The table gives volumes per atom for 16 crystals that contain aluminium, calculated with MACE-MPA-0 in MACE. Mean atomic mass is taken from the formula rather than calculated.

```
crystal             volume per atom (Å³)  mean atomic mass (u)
TiAlN2 (P4/nmm)                    9.138                 25.72
SrCaAl2O6 (P4/mmm)                11.166                 27.77
MgHfAl2O6 (Imm2)                   9.787                 35.28
Al5Ni2 (I4/mmm)                   13.950                 36.04
VMnAlC (P-3m1)                    11.372                 36.22
AlGaInN3 (C2/m)                   10.390                 42.26
AlGa2P3 (P6_3mc)                  20.955                 43.23
Al2Cu3 (C2/m)                     12.971                 48.92
Al4Ag3 (R3m)                      16.830                 61.65
AlMo3 (Pm-3n)                     15.330                 78.71
HfAlNi2 (Heusler)                 14.079                 80.71
AlRh3 (P-6m2)                     14.049                 83.93
AlFePtRh (Pmmm)                   14.045                 95.20
InAlSb2 (R-3m)                    26.281                 96.33
AlNiPdBi (Pmn2_1)                 17.436                100.27
Al2In3Sb5 (Imm2)                  33.405                100.72
```

On the whole, the mean atomic mass is higher where the volume per atom is larger. AlGa2P3 goes against this. Its volume per atom is larger than that of AlFePtRh (20.955 Å³ against 14.045 Å³), yet its mean atomic mass is lower (43.23 u against 95.20 u). The same holds for Al4Ag3 compared with AlRh3. The volume per atom of Al4Ag3, 16.830 Å³, is larger than the 14.049 Å³ of AlRh3, yet its mean atomic mass, 61.65 u, is lower than 83.93 u. Al5Ni2 and HfAlNi2 have nearly the same volume per atom (13.950 Å³ and 14.079 Å³) but clearly different mean atomic mass: 36.04 u against 80.71 u.